The table lists the band gap and volume per atom of 9 crystals that contain gallium, calculated with revPBE in SIESTA 5.4.2. The mean atomic mass column was determined from the composition alone and did not depend on the calculations.

| crystal | structure | band gap (eV) | volume per atom (Å³) | mean atomic mass (u) |
|---|---|---|---|---|
| GaPN2O | Cm | 3.3 | 12.5 | 29 |
| Sc2GaN3 | Cmc2_1 | 1.1 | 13.2 | 34 |
| ScGaN2 | P3m1 | 2.1 | 13.5 | 36 |
| AlGaIn2N4 | P3m1 | 0.6 | 13.9 | 48 |
| ScTa2GaO8 | Cm | 3.5 | 13.4 | 50 |
| Ga6AsP5 | P3m1 | 0.9 | 22.1 | 54 |
| Ga2InP3 | R3 | 0.8 | 23.5 | 58 |
| Ga2AsP | P3m1 | 0.6 | 23.1 | 61 |
| ScGa2Ru | Heusler | 0.0 | 16.1 | 71 |

The volume per atom ranged from 12.5 Å³ for GaPN2O to 23.5 Å³ for Ga2InP3. A tendency was seen for the volume per atom to be larger in crystals with a higher mean atomic mass. For ScGa2Ru and Ga2InP3, the relation was reversed: ScGa2Ru had the higher mean atomic mass (71 u, compared with 58 u), yet its volume per atom (16.1 Å³) was smaller than that of Ga2InP3 (23.5 Å³). The 4 crystals that contain nitrogen had a mean volume per atom of 13.3 Å³, compared with 19.6 Å³ for the remainder.

As is usual for revPBE, the calculated band gaps were expected to be smaller than measured ones.